**Crystals that contain aluminium: calculated band gap, density and mean nearest-neighbour distance**

This memo reports the band gap, density and mean nearest-neighbour distance of 9 crystals that contain aluminium. All values were calculated with r2SCAN using VASP 6.6.1.

```
crystal       structure  band gap (eV)  density (g/cm³)  mean nearest-neighbour distance (Å)
MgAl2              Cmcm           0.00             2.43                                 2.89
ZrAl2       cubic Laves           0.00             4.58                                 2.80
Al4CoPtRu2       P4/mmm           0.00             8.98                                 2.54
AlCuW              Imma           0.00            11.38                                 2.53
Al4As3N           Pm-3m           0.00             4.51                                 2.52
TiAlCoNi           P4mm           0.00             6.46                                 2.50
Al5Ni4           I4/mmm           0.00             5.49                                 2.49
YAlP2              P3m1           1.66             2.88                                 2.45
GaAlN2           P4/mmm           1.71             5.85                                 2.07
```

The mean nearest-neighbour distance ranges from 2.07 Å for GaAlN2 to 2.89 Å for MgAl2. The mean nearest-neighbour distance tends to decrease as the band gap increases. Crystals whose band gap is larger mostly show a smaller mean nearest-neighbour distance.